For 7 crystals of space group Cmmm that contain fluorine, the table gives formation energy, density and mean nearest-neighbour distance as calculated with SevenNet-l3i5 in SevenNet.

```
crystal  formation energy (eV/atom)  density (g/cm³)  mean nearest-neighbour distance (Å)
CaMgF4                       -3.724             2.82                               2.0652
CaZnF4                       -3.127             3.54                               2.0982
CuSbF4                       -1.803             4.66                               2.1458
CaCdF4                       -3.087             3.90                               2.2584
CaHgF4                       -2.678             5.11                               2.2884
KBiF4                        -2.593             4.23                               2.3287
Pb2OF2                       -1.736             8.44                               2.5020
```

In most cases, the crystals with the higher density also have the higher formation energy. Compare CaHgF4 with CuSbF4: density 5.11 g/cm³ against 4.66 g/cm³, formation energy -2.678 eV/atom against -1.803 eV/atom. The density of CaHgF4 is higher, and still its formation energy is lower. Averaged over the 4 crystals that contain calcium, the formation energy is -3.154 eV/atom, against -2.044 eV/atom for the others. The highest formation energy in the table belongs to Pb2OF2, -1.736 eV/atom, the lowest to CaMgF4, -3.724 eV/atom. The series CaZnF4 -3.127 eV/atom, CaCdF4 -3.087 eV/atom, CaHgF4 -2.678 eV/atom replaces one element by the next in its group, and each step raises the formation energy.